# Table of band gaps for crystals that contain barium

For 7 crystals that contain barium, the band gaps were computed with PBEsol using GPAW 26.7.0, and the results are collected in the following table. These calculations start from structures relaxed with a different method, PBE. The mean atomic mass listed for each crystal is fixed by its formula rather than computed.

| crystal | mean atomic mass (u) | band gap (eV) |
|---|---|---|
| BaIn4Sn3 (P4/mmm) | 119 | 0.0 |
| BaCl2 (fluorite) | 69 | 5.3 |
| BaMg2As2 (P-3m1) | 67 | 1.0 |
| Ba2CaIrO6 (Fm-3m) | 60 | 0.0 |
| BaNaGa2InP4 (P-42m) | 60 | 0.0 |
| BaSrHfTiO6 (I-4) | 55 | 2.4 |
| BaSrZr2O6 (Amm2) | 50 | 3.1 |

The mean atomic masses and band gaps in the table show no consistent connection.